Listed below are 7 crystals that contain oxygen together with their band gap and shear modulus. The values come from PBEsol calculations performed in the unnamed code.

```
crystal	band gap (eV)	shear modulus (GPa)
TiGeO4 (Pmmm)	1.40	118.9
RuO2 (rutile)	0.00	97.6
Nb2SiO (Imm2)	0.00	81.0
MgZnCdSnO4 (Pmmm)	0.00	52.5
TaNb3Ga4O16 (I-42m)	1.83	49.5
HfO2 (I4_1/amd)	4.37	46.5
LiScO2 (P4_12_12)	4.29	20.0
```

The highest shear modulus in the table belongs to TiGeO4 (118.9 GPa), and the lowest to LiScO2 (20.0 GPa). There is a general tendency for the shear modulus to decrease as the band gap increases, with some departures from it. TiGeO4 and Nb2SiO run counter to this tendency. TiGeO4 has the larger band gap of the two, 1.40 eV against 0.00 eV, but a higher shear modulus, 118.9 GPa against 81.0 GPa. Measured band gaps are usually larger than those calculated with PBEsol.